# Calculated mean nearest-neighbour distance and minimum direct gap of sheets that contain tin

In this exercise we examine 11 sheets that contain tin. The table reports their mean nearest-neighbour distance and minimum direct gap, each calculated with PBE as implemented in VASP.

```
crystal        mean nearest-neighbour distance (Å)  minimum direct gap (eV)
ZnSnBr6                                      2.653                    2.003
BaSn3O4                                      2.221                    1.728
Mg2SnSe6O                                    2.402                    1.581
CdSnTeSe                                     2.724                    1.053
GeSnTeSe                                     2.719                    0.988
TiSn2S6                                      2.516                    0.956
SnBi2Te4                                     3.126                    0.951
ZrSn3Se4S4                                   2.637                    0.761
SnPbAs2                                      2.691                    0.598
MoSnS4                                       2.459                    0.263
Zr2Sn2TeSe4S3                                2.593                    0.202
```

No consistent connection between the mean nearest-neighbour distance and the minimum direct gap can be discerned in these data. The 4 crystals that contain sulfur have a mean minimum direct gap of 0.545 eV, the others one of 1.272 eV. The minimum direct gap is largest for ZnSnBr6, which reaches 2.003 eV, and smallest for Zr2Sn2TeSe4S3, which has 0.202 eV.